## Table of minimum direct gap, volume per atom and formation energy, crystals that contain arsenic

Calculated values of minimum direct gap, volume per atom and formation energy follow for 12 crystals that contain arsenic. Method: r2SCAN+D3(BJ)-ATM. Program: the unnamed code. Note on the mass column: it is taken from the formula and was not calculated.

| crystal | structure | minimum direct gap (eV) | volume per atom (Å³) | formation energy (eV/atom) | mean atomic mass (u) |
|---|---|---|---|---|---|
| In4AsP3 | P3m1 | 0.8 | 26.1 | -0.36 | 78.39 |
| Sr2ZnAsP | Cmc2_1 | 0.9 | 25.8 | -1.15 | 69.30 |
| In7AsP6 | Cm | 0.9 | 25.8 | -0.37 | 76.04 |
| Al2GaIn2As5 | R3m | 0.7 | 24.7 | -0.45 | 72.79 |
| AlGa2As3 | Imm2 | 1.6 | 22.5 | -0.50 | 65.20 |
| AlGa3As2P2 | Cm | 1.7 | 21.3 | -0.53 | 55.99 |
| Ga2AsP | Pmn2_1 | 1.7 | 21.2 | -0.48 | 61.34 |
| Al7AsP6 | Cm | 2.1 | 20.7 | -0.71 | 32.12 |
| As4S3O3 | C2 | 2.8 | 20.6 | -0.67 | 44.39 |
| Sn2As2O7 | Fd-3m | 2.7 | 12.1 | -1.19 | 45.39 |
| AsPO4 | Cmcm | 1.7 | 12.0 | -1.69 | 28.32 |
| Ca2AsH3O6 | P-62m | 1.6 | 10.7 | -1.80 | 21.17 |

The formation energy of In4AsP3 is the highest in the set (-0.36 eV/atom). The formation energy of Ca2AsH3O6 is the lowest (-1.80 eV/atom). In most cases, a higher formation energy goes with a higher mean atomic mass.

The trend fails for AlGa3As2P2 and Sr2ZnAsP. Of the two, AlGa3As2P2 has the higher formation energy, at -0.53 eV/atom against -1.15 eV/atom. Yet its mean atomic mass of 55.99 u is lower than the 69.30 u of Sr2ZnAsP. The 4 crystals that contain oxygen have a mean formation energy of -1.34 eV/atom. The others average -0.57 eV/atom.